This table lists the surface energy and mean nearest-neighbour distance of 10 films with (110) faces. All values were calculated with PET-OMat-S in UPET 0.3.1.

```
crystal        crystal structure    film  surface energy (J/m²)  mean nearest-neighbour distance (Å)
MgTe2(110)                  Pa-3  12.4 Å                   0.39                               2.8295
SrB6(110)                  Pm-3m   8.8 Å                   2.65                               1.8805
Ti4CN3(110)               P4/mmm   4.3 Å                   1.35                               2.0643
AlP(110)             zinc blende   3.9 Å                   0.70                               2.3050
CoSi2(110)              fluorite   3.8 Å                   1.59                               2.2840
CrFeCoSi(110)              F-43m   6.0 Å                   2.09                               2.4061
AlCo(110)              CsCl type  14.1 Å                   2.08                               2.4415
MnAlNi2(110)             Heusler   8.1 Å                   1.76                               2.4517
Fe2PdPt(110)              P4/mmm   3.8 Å                   1.96                               2.5820
Al2CoRu(110)              P4/mmm   6.2 Å                   2.09                               2.4986
```

In this table the mean nearest-neighbour distance and the surface energy show no clear relation. The mean nearest-neighbour distance ranges from 1.8805 Å for SrB6(110) to 2.8295 Å for MgTe2(110).